**Crystals of space group Cm: Young's modulus, mean nearest-neighbour distance and transverse speed of sound**

This table records the Young's modulus, mean nearest-neighbour distance and transverse speed of sound calculated for 14 crystals of space group Cm. UPET 0.3.1 was used with PET-MAD-S 1.6 throughout. The mean atomic mass was obtained from the formula of each crystal, not from the calculations.

| crystal | Young's modulus (GPa) | mean atomic mass (u) | mean nearest-neighbour distance (Å) | transverse speed of sound (km/s) |
|---|---|---|---|---|
| Rb2K2Se3S3 | 22 | 58 | 2.6650 | 1.671 |
| Ge4Te3Se | 54 | 94 | 2.7130 | 1.976 |
| Mg3Zn4Cd2Se9 | 56 | 71 | 2.5005 | 2.142 |
| Ga5In2As7 | 89 | 79 | 2.4775 | 2.577 |
| Al5Sb2As2P | 90 | 56 | 2.4793 | 3.084 |
| Al5Ga3As4N4 | 97 | 44 | 1.9681 | 2.899 |
| NaLi2Sc3N3Cl3 | 107 | 27 | 2.2914 | 3.796 |
| Si7Ge3Sn3C | 116 | 56 | 2.2912 | 3.312 |
| Ga6As3P2N | 121 | 60 | 2.2513 | 3.108 |
| In6PN5 | 124 | 66 | 2.1911 | 2.691 |
| ScGa2In3N6 | 171 | 51 | 2.0309 | 3.274 |
| WMoSbP3 | 266 | 82 | 2.4010 | 3.651 |
| HfTa2Nb4N7 | 324 | 72 | 2.1747 | 3.385 |
| W2MoN3 | 330 | 84 | 2.1591 | 2.997 |

Of the crystals in the table, NaLi2Sc3N3Cl3 had the highest transverse speed of sound, at 3.796 km/s, and Rb2K2Se3S3 the lowest, at 1.671 km/s. Crystals with a higher Young's modulus mostly had a higher transverse speed of sound as well. One counterexample was W2MoN3, whose Young's modulus of 330 GPa was higher than that of NaLi2Sc3N3Cl3, at 107 GPa. Its transverse speed of sound, 2.997 km/s, was nevertheless lower than the 3.796 km/s found for NaLi2Sc3N3Cl3. The 3 crystals that contain selenium had a mean transverse speed of sound of 1.930 km/s, the others one of 3.161 km/s.